For 11 crystals of the CsCl type, the density of states near the Fermi level, density and mean nearest-neighbour distance were calculated with TPSS using VASP and are given below.

| crystal | DOS within 0.2 eV of the Fermi level (states/eV per atom) | density (g/cm³) | mean nearest-neighbour distance (Å) |
|---|---|---|---|
| CoRu | 1.533 | 10.816 | 2.517 |
| AuPd | 0.756 | 15.553 | 2.761 |
| AlRh | 0.260 | 8.087 | 2.587 |
| AlRu | 0.797 | 7.945 | 2.590 |
| ScAg | 0.831 | 6.402 | 2.953 |
| NbRu | 1.600 | 10.131 | 2.744 |
| MgAg | 0.284 | 6.040 | 2.869 |
| TaRu | 1.506 | 14.874 | 2.735 |
| FeCo | 0.660 | 8.523 | 2.440 |
| VRu | 1.560 | 9.470 | 2.587 |
| InAg | 0.393 | 8.998 | 2.989 |

The mean nearest-neighbour distance and the density show no clear relation in this table. Among these crystals, the mean nearest-neighbour distance of InAg is largest, at 2.989 Å. That of FeCo is smallest, at 2.440 Å. With similar mean nearest-neighbour distances of 2.744 Å and 2.735 Å, NbRu and TaRu still differ markedly in density: 10.131 g/cm³ against 14.874 g/cm³.